# Values of elastic constant C11 and basal-plane phonon-limited electron mobility at 300 K for crystals of space group P3m1

The table below lists the elastic constant C11 and basal-plane phonon-limited electron mobility at 300 K of 7 crystals of space group P3m1, calculated with r2SCAN in VASP. For the mobility, the bands were fitted to HSE06 in VASP, and the electron–phonon couplings come from a GGA in Quantum ESPRESSO.

```json
[
  {"crystal": "MgSnPbS3", "C11 (GPa)": 100, "basal-plane phonon-limited electron mobility at 300 K (cm²/(V s))": 61},
  {"crystal": "AlGa2P3", "C11 (GPa)": 173, "basal-plane phonon-limited electron mobility at 300 K (cm²/(V s))": 324},
  {"crystal": "Al2InP3", "C11 (GPa)": 151, "basal-plane phonon-limited electron mobility at 300 K (cm²/(V s))": 335},
  {"crystal": "Al2GaP3", "C11 (GPa)": 173, "basal-plane phonon-limited electron mobility at 300 K (cm²/(V s))": 433},
  {"crystal": "AlIn2P3", "C11 (GPa)": 134, "basal-plane phonon-limited electron mobility at 300 K (cm²/(V s))": 1956},
  {"crystal": "AlGa2As3", "C11 (GPa)": 146, "basal-plane phonon-limited electron mobility at 300 K (cm²/(V s))": 6092},
  {"crystal": "AlGa2Sb3", "C11 (GPa)": 103, "basal-plane phonon-limited electron mobility at 300 K (cm²/(V s))": 20484}
]
```

Values of the basal-plane phonon-limited electron mobility at 300 K extend from 20484 cm²/(V s) in the case of AlGa2Sb3 to 61 cm²/(V s) in the case of MgSnPbS3. A trend linking the basal-plane phonon-limited electron mobility at 300 K to the elastic constant C11 cannot be discerned among these values.